## Computed effective electron mass, minimum direct gap, volume per atom and density of crystals that contain arsenic

We calculated the effective electron mass, minimum direct gap, volume per atom and density of 7 crystals that contain arsenic with PBEsol. The calculations were run in Quantum ESPRESSO 7.5, and the results are collected in the table below.

| crystal | electron mass (mₑ) | minimum direct gap (eV) | volume per atom (Å³) | density (g/cm³) |
|---|---|---|---|---|
| Ga5InAs3P3 (Pm) | 0.1 | 0.60 | 22.2 | 4.9 |
| Y2GaAsN4 (Pm) | 2.5 | 0.85 | 15.1 | 5.2 |
| BaCdAsF (P4/nmm) | 0.2 | 0.89 | 22.7 | 6.3 |
| AlGa6As4P3 (R3m) | 0.2 | 0.93 | 21.6 | 4.6 |
| AlGa7As5P3 (Pm) | 0.1 | 0.94 | 21.7 | 4.7 |
| Ga3AsP2 (P3m1) | 0.1 | 1.18 | 20.9 | 4.6 |
| Y2AsPO8 (I-4m2) | 0.7 | 4.19 | 12.6 | 4.5 |

The density and the minimum direct gap tend to run in opposite directions here. Where the density is higher, the minimum direct gap is mostly smaller. BaCdAsF and Ga5InAs3P3 show an exception. The density is higher for BaCdAsF (6.3 g/cm³, against 4.9 g/cm³ for Ga5InAs3P3), yet the minimum direct gap of BaCdAsF is larger: 0.89 eV against 0.60 eV. It should be kept in mind that not every crystal listed here is known to be makeable. Some have so far been studied only in calculations.